# Net spin moment per atom, degree of spin polarisation near the Fermi level and density of states near the Fermi level of crystals that contain iron

For 13 crystals that contain iron, the net spin moment per atom, degree of spin polarisation near the Fermi level and density of states near the Fermi level were calculated with r2SCAN using the unnamed code. The results are collected in the following table. Prior to these calculations, the structures had been relaxed with PBEsol.

```
crystal      structure  net moment per atom (μB)  degree of spin polarisation (%)  DOS within 0.2 eV of the Fermi level (states/eV per atom)
FeNi              C2/m                       1.7                               65                                                       0.75
FeNi3       Cu3Au type                       1.3                               56                                                       0.57
FeNi                C2                       1.7                               47                                                       0.49
Cr3FeAs4          P2/m                       1.3                               28                                                       0.44
FeCo2Ni2          C2/m                       1.6                               70                                                       0.89
FeCo2Ni3          P4mm                       1.4                               70                                                       0.83
Fe2Mo2N         P4/mmm                       0.7                                2                                                       0.83
VFeGe            P-62m                       0.5                               26                                                       0.56
Fe2CoNi2           R3m                       1.8                               70                                                       0.87
Al2Fe6C         P4/mmm                       1.3                               13                                                       0.62
Fe2N3            P-3m1                       1.0                               41                                                       0.24
FeNi3Ir3Ge        P4mm                       0.6                                3                                                       0.76
Ga2FeTe4         P-42m                       0.6                               31                                                       0.04
```

The data suggest that net spin moment per atom and degree of spin polarisation near the Fermi level are linked, in the sense that a higher degree of spin polarisation near the Fermi level is mostly found together with a larger net spin moment per atom. The trend does not hold for all pairs. The net spin moment per atom of Fe2Mo2N is larger than that of VFeGe (0.7 μB against 0.5 μB), but its degree of spin polarisation near the Fermi level is lower (2 % against 26 %). The net spin moment per atom ranges from 0.5 μB for VFeGe to 1.8 μB for Fe2CoNi2.